The table below lists the bulk modulus, mean nearest-neighbour distance and transverse speed of sound of 18 crystals of three elements, all calculated with SevenNet-l3i5+D3(BJ) in SevenNet 0.13.0.

```
crystal,structure,bulk modulus (GPa),mean nearest-neighbour distance (Å),transverse speed of sound (km/s)
TaNbN2,Imm2,293,2.21,3.7
ZrSi5N8,R-3m,270,1.84,6.2
Sc4AlN5,I4/mmm,220,2.12,5.9
MgTiO3,cubic perovskite,189,2.07,4.9
NbRhGe,half-Heusler,181,2.57,2.0
ScInN2,Fd-3m,181,2.28,3.7
AlInO3,R3c,174,1.94,4.0
TiSiC2,P6_3mc,166,1.93,3.9
GdScO3,Pnma,164,2.13,3.4
HfSiC2,R3m,163,1.97,2.6
ScIn3O6,R3,163,2.11,3.1
Mg4CdO5,Immm,155,2.10,4.4
MgTiO3,C2/m,154,1.90,4.1
YAlN2,P3m1,138,1.98,3.1
YPdSb,half-Heusler,92,2.83,2.1
GaAlP2,P3m1,87,2.35,3.5
ZnHgS2,P3m1,63,2.39,1.7
Cs3MgCl5,I4/mcm,13,2.85,1.5
```

Across the table, transverse speeds of sound run from 1.5 km/s for Cs3MgCl5 to 6.2 km/s for ZrSi5N8. A larger mean nearest-neighbour distance generally goes with a lower transverse speed of sound here, although individual crystals may not follow it.

One pair that goes against it is TaNbN2 and HfSiC2. Although TaNbN2 has the larger mean nearest-neighbour distance, 2.21 Å compared with 1.97 Å, its transverse speed of sound of 3.7 km/s is higher than the 2.6 km/s of HfSiC2. A close match in mean nearest-neighbour distance does not guarantee one in transverse speed of sound. Sc4AlN5 (2.12 Å) and GdScO3 (2.13 Å) show this, with transverse speeds of sound of 5.9 km/s and 3.4 km/s. Among the 5 crystals that contain nitrogen, the mean transverse speed of sound is 4.5 km/s, compared with 3.2 km/s among the others.